**The effective electron mass and band gap of crystals of three elements**

This step of the workflow collects the effective electron mass and band gap of 9 crystals of three elements, each calculated with WC using GPAW. The calculations start from structures that were relaxed earlier with PBEsol.

<table>
<tr><th>crystal</th><th>electron mass (mₑ)</th><th>band gap (eV)</th></tr>
<tr><td>Y2ZrO5 (C2/c)</td><td>2.4</td><td>4.26</td></tr>
<tr><td>Ti3SnSe8 (P-4)</td><td>1.0</td><td>0.86</td></tr>
<tr><td>TiWO5 (Pmc2_1)</td><td>0.9</td><td>0.86</td></tr>
<tr><td>K3ZnH5 (I4/mcm)</td><td>0.6</td><td>3.57</td></tr>
<tr><td>NbTlF8 (Amm2)</td><td>0.5</td><td>1.72</td></tr>
<tr><td>ScInO3 (R3c)</td><td>0.4</td><td>2.83</td></tr>
<tr><td>K2PdC2 (P-3m1)</td><td>0.4</td><td>1.33</td></tr>
<tr><td>YInO3 (R32)</td><td>0.3</td><td>2.61</td></tr>
<tr><td>Mg2SeS (P4/mmm)</td><td>0.3</td><td>2.17</td></tr>
</table>

There is no clear connection here between the effective electron mass and the band gap.